For 17 films that contain germanium, the mean nearest-neighbour distance and surface energy were calculated with MACE-MPA-0, using MACE 0.3.16, and are collected in the table that follows.

```
crystal,crystal structure,film,mean nearest-neighbour distance (Å),surface energy (J/m²)
Ge2BiSbTe5(010),Cm,6.1 Å,2.827,0.077
CoGe2(10-10),CdI2 type,5.3 Å,2.375,0.357
HfGeO4(010),P2_1/m,7.8 Å,1.828,0.483
PdPtGe2(100),Pmn2_1,3.6 Å,2.517,0.770
In2Ge2O7(110),C2/m,5.3 Å,1.847,0.792
SrCu2Ge2(100),I4/mmm,4.2 Å,2.576,0.835
SiGeO4(100),P-42_1m,4.3 Å,1.754,0.883
BaScSiGe(010),Amm2,8.5 Å,2.759,0.916
LaAlGe(110),I4_1md,4.6 Å,2.732,0.917
MnGe(001),P2_13,7.1 Å,2.464,1.224
NiGe(001),Pnma,8.6 Å,2.374,1.238
Al4GeO8(001),C2/m,15.2 Å,1.802,1.265
Pd2SiGe(010),Pmc2_1,12.6 Å,2.468,1.368
CoPtGe2(100),Pmn2_1,5.4 Å,2.391,1.382
NiPdGe(010),Amm2,11.1 Å,2.392,1.432
Ge2N2O(110),Imm2,8.8 Å,1.779,1.540
WMoSi3Ge(110),P4mm,6.9 Å,2.562,1.811
```

Among these crystals, WMoSi3Ge(110) has the highest surface energy and Ge2BiSbTe5(010) the lowest. No consistent connection between the mean nearest-neighbour distance and the surface energy can be discerned in these data.